### Crystals of space group I-4m2 that contain nitrogen and their calculated density and density of states near the Fermi level

In a series of VASP calculations with LDA, the density and density of states near the Fermi level were determined for 6 crystals of space group I-4m2 that contain nitrogen, and the table summarizes the outcome.

```
crystal    density (g/cm³)  DOS within 0.2 eV of the Fermi level (states/eV per atom)
Al2BAsN2              3.96                                                      0.301
Al2GaAsN2             4.54                                                      0.147
Al2InAsN2             4.92                                                      0.171
ZrSeSN2               4.97                                                      0.512
Cu2IN                 5.94                                                      0.676
HfSeSN2               6.99                                                      0.530
```

The density of states near the Fermi level and the density broadly rise together: crystals whose density of states near the Fermi level is higher usually also have a higher density. Not all crystals follow the trend, as Al2BAsN2 and Al2GaAsN2 show. The density of states near the Fermi level is higher for Al2BAsN2 (0.301 states/eV per atom versus 0.147 states/eV per atom), but the density of Al2BAsN2, 3.96 g/cm³, is lower than that of Al2GaAsN2, 4.54 g/cm³. At the upper end of the density values stands HfSeSN2 with 6.99 g/cm³, and at the lower end stands Al2BAsN2 with 3.96 g/cm³. If only the 3 crystals that contain aluminium are considered, the average density is 4.47 g/cm³, whereas the other crystals give an average of 5.97 g/cm³.